Crystals of space group Pmn2_1: transverse speed of sound, shear modulus and lattice parameter a

The following table gives calculated transverse speed of sound, shear modulus and lattice parameter a for 7 crystals of space group Pmn2_1. The calculations used Stillinger-Weber and were carried out with LAMMPS 22 Jul 2025.

| crystal | transverse speed of sound (km/s) | shear modulus (GPa) | a (Å) |
|---|---|---|---|
| Cd2SeS | 2.602 | 35.99 | 4.20 |
| CdHgS2 | 2.274 | 32.41 | 4.13 |
| Zn2TeSe | 2.424 | 32.13 | 4.16 |
| ZnCd2TeSeS | 2.354 | 30.17 | 4.19 |
| Cd2TeS | 2.234 | 27.40 | 4.32 |
| HgCdSe2 | 1.869 | 24.45 | 4.29 |
| Hg2SeS | 1.632 | 21.32 | 4.22 |

A higher shear modulus goes, for most of the crystals, with a higher transverse speed of sound. The tendency does not hold for CdHgS2 and Zn2TeSe. Although the shear modulus of CdHgS2 is higher (32.41 GPa compared with 32.13 GPa), its transverse speed of sound, 2.274 km/s, is lower than that of Zn2TeSe, 2.424 km/s. Values of the transverse speed of sound lie between 1.632 km/s, for Hg2SeS, and 2.602 km/s, for Cd2SeS.